### Densities of states near the Fermi level of crystals of three elements

This table reports calculated densities of states near the Fermi level for 10 crystals of three elements. The calculations were made with PBEsol+D3(BJ) in GPAW 26.7.0. I took the structures from an earlier relaxation with PBE. Unlike the other columns, the mean atomic mass was not calculated but derived from the formula of each crystal.

\begin{tabular}{lrrr}
\hline
crystal & structure & DOS within 0.2 eV of the Fermi level (states/eV per atom) & mean atomic mass (u) \\
\hline
Hg2BiBr & R-3m & 0.461 & 173 \\
Ga2TlSb3 & I-4m2 & 0.063 & 118 \\
Zn2CuAu & Heusler & 0.245 & 98 \\
Ga2PN & R3m & 0.077 & 46 \\
Ga3As2N & Imm2 & 0.038 & 62 \\
Hg2PBr & R-3m & 0.323 & 128 \\
BeGeAs2 & R3m & 0.066 & 58 \\
Cd2AsF & P-6m2 & 0.131 & 80 \\
GaBBi2 & P3m1 & 0.230 & 125 \\
BePbAs2 & R3m & 0.132 & 92 \\
\hline
\end{tabular}

The density of states near the Fermi level is highest for Hg2BiBr and lowest for Ga3As2N, with values of 0.461 states/eV per atom and 0.038 states/eV per atom. A higher density of states near the Fermi level usually goes together with a higher mean atomic mass in this table. Compared with Ga2TlSb3, Cd2AsF has a higher density of states near the Fermi level, 0.131 states/eV per atom against 0.063 states/eV per atom. Its mean atomic mass, however, is lower: 80 u for Cd2AsF and 118 u for Ga2TlSb3. Taking the 4 crystals that contain arsenic as a group, I obtain a mean density of states near the Fermi level of 0.092 states/eV per atom, against 0.233 states/eV per atom for all other entries.